## Computed density, lattice parameter a and maximum zone-centre phonon frequency without LO shift of crystals of space group Fm-3m that contain oxygen

The table lists density, lattice parameter a and maximum zone-centre phonon frequency without LO shift for 13 crystals of space group Fm-3m that contain oxygen. All values were calculated with SevenNet-l3i5 in SevenNet.

```
crystal    density (g/cm³)   a (Å)  max. phonon at Γ, no LO shift (cm⁻¹)
Mg2ZrTiO6             3.72  7.9692                                 926.9
Lu2TiAlO6             8.12  7.5247                                 922.0
K2NbSbO6              4.92  8.0649                                 821.4
TaRuSn2O6             7.84  8.0470                                 815.4
ZrTiPb2O6             7.91  8.1705                                 799.8
SrTi2PbO6             6.53  7.9116                                 790.0
La2ScInO6             6.34  8.2390                                 781.1
TaAuPb2O6            10.26  8.3172                                 750.7
Ba2TiSnO6             6.42  8.2212                                 726.8
TiMoPb2O6             8.33  8.0494                                 717.3
TaPb2SbO6             8.84  8.4865                                 715.5
Ba2RuSnO6             6.92  8.2739                                 699.3
Ba2ScTiO6             5.50  8.2419                                 699.0
```

As a tendency, a larger lattice parameter a goes with a lower maximum zone-centre phonon frequency without LO shift. The tendency does not hold for K2NbSbO6 and SrTi2PbO6. K2NbSbO6 has a larger lattice parameter a (8.0649 Å vs. 7.9116 Å). Its maximum zone-centre phonon frequency without LO shift is nonetheless higher (821.4 cm⁻¹ vs. 790.0 cm⁻¹).

Averaged over the 7 crystals that contain titanium, the lattice parameter a is 8.0126 Å. The remaining crystals give 8.2381 Å. The largest lattice parameter a belongs to TaPb2SbO6. The smallest belongs to Lu2TiAlO6.